### Computed mean nearest-neighbour distance, Young's modulus and bulk modulus of crystals that contain hafnium

Below are the mean nearest-neighbour distance, Young's modulus and bulk modulus of 10 crystals that contain hafnium. These were computed, not measured. We used PET-MAD-S 1.6 as run in UPET.

```
crystal    structure  mean nearest-neighbour distance (Å)  Young's modulus (GPa)  bulk modulus (GPa)
HfWN2            P-6                                 2.09                    403                 283
HfRuWC         P-6m2                                 2.32                    280                 246
Zr3HfN4        P-6m2                                 2.27                    410                 235
Hf3TiC4       P4/mmm                                 2.24                    418                 220
Zr2Hf2C3N       R-3m                                 2.30                    378                 220
ZrHfB2        Pmc2_1                                 2.17                    313                 156
HfSiS         P4/nmm                                 2.59                    221                 136
Hf4CdPd         C2/m                                 2.93                    121                 111
ZrHfGe2S8       P422                                 2.34                    116                 103
Hf4AlGa       P4/mcc                                 2.78                    140                  94
```

Of all the crystals, Hf4CdPd reached the largest mean nearest-neighbour distance: 2.93 Å. HfWN2 had the smallest mean nearest-neighbour distance: 2.09 Å. A larger mean nearest-neighbour distance generally went with a lower Young's modulus. This was a tendency, not a strict rule. Zr3HfN4 went against this. Its mean nearest-neighbour distance was larger than that of ZrHfB2 (2.27 Å against 2.17 Å). Yet its Young's modulus was higher: 410 GPa against 313 GPa. Compare HfRuWC with ZrHfGe2S8. Their mean nearest-neighbour distance values were close, 2.32 Å and 2.34 Å. Their Young's modulus values, 280 GPa and 116 GPa, were clearly apart.